## Table of formation energy, band gap, density and mean nearest-neighbour distance for crystals of space group Imm2 that contain arsenic

Below are the formation energy, band gap, density and mean nearest-neighbour distance of 7 crystals of space group Imm2 that contain arsenic, all calculated with PBE in GPAW 26.7.0. Densities from PBE tend to be slightly too low, because the volumes it gives are usually slightly larger than measured.

```
crystal,formation energy (eV/atom),band gap (eV),density (g/cm³),mean nearest-neighbour distance (Å)
Al2BAsP2,-0.357,0.98,3.03,2.147
Al2InAsP2,-0.465,1.27,3.62,2.433
Al2InAs2P,-0.419,1.12,3.97,2.476
Al3Sb2As,-0.263,1.05,3.98,2.560
Ga3Sb2As,-0.216,0.00,5.24,2.567
Ga5Sb4As,-0.194,0.00,5.27,2.616
TaNbSbAs,-0.320,0.00,10.03,2.674
```

Broadly speaking, a crystal with a larger band gap has a lower formation energy, but the pattern is not strict. Al3Sb2As and Al2BAsP2 go the other way. The band gap is 1.05 eV for Al3Sb2As and 0.98 eV for Al2BAsP2, so larger for Al3Sb2As, but the formation energy of Al3Sb2As is higher, -0.263 eV/atom against -0.357 eV/atom.